Crystals of three elements, minimum direct gaps from calculation

For 17 crystals of three elements, the minimum direct gaps given below were calculated with LDA (VWN) using FLEUR. The crystal structures were relaxed beforehand with PBEsol. Unlike the other quantities, the mean atomic mass is taken from the formula rather than calculated.

| crystal | structure | minimum direct gap (eV) | mean atomic mass (u) |
|---|---|---|---|
| AlBAs2 | P-4m2 | 0.60 | 46.9 |
| ZnCd5Te6 | R3 | 0.58 | 116.1 |
| Zn5HgS6 | P3m1 | 0.83 | 60.0 |
| NaCuO2 | C2/m | 0.84 | 29.6 |
| MgGeN2 | P3m1 | 0.22 | 31.2 |
| Li2ICl | P3m1 | 3.67 | 44.1 |
| SrHfO3 | Imma | 3.93 | 62.8 |
| Hf2Si3C5 | P3m1 | 1.27 | 50.1 |
| TaInO4 | P2/c | 3.74 | 60.0 |
| SrCaO2 | Pnma | 3.08 | 39.9 |
| LiMgBi | half-Heusler | 0.45 | 80.1 |
| Mg3ZnO4 | P3m1 | 2.19 | 25.3 |
| MgZnO2 | P3m1 | 1.75 | 30.4 |
| ScAlN2 | P4/mmm | 0.56 | 25.0 |
| AlGaO3 | R32 | 4.16 | 28.9 |
| CsK2Sb | Heusler | 0.91 | 83.2 |
| MgZnTe2 | P3m1 | 1.15 | 86.2 |

The largest minimum direct gap, 4.16 eV, belongs to AlGaO3, the smallest, 0.22 eV, to MgGeN2. No consistent connection between minimum direct gap and mean atomic mass appears in the table. Crystals that contain oxygen, 7 in number, average a minimum direct gap of 2.81 eV, the others 1.02 eV.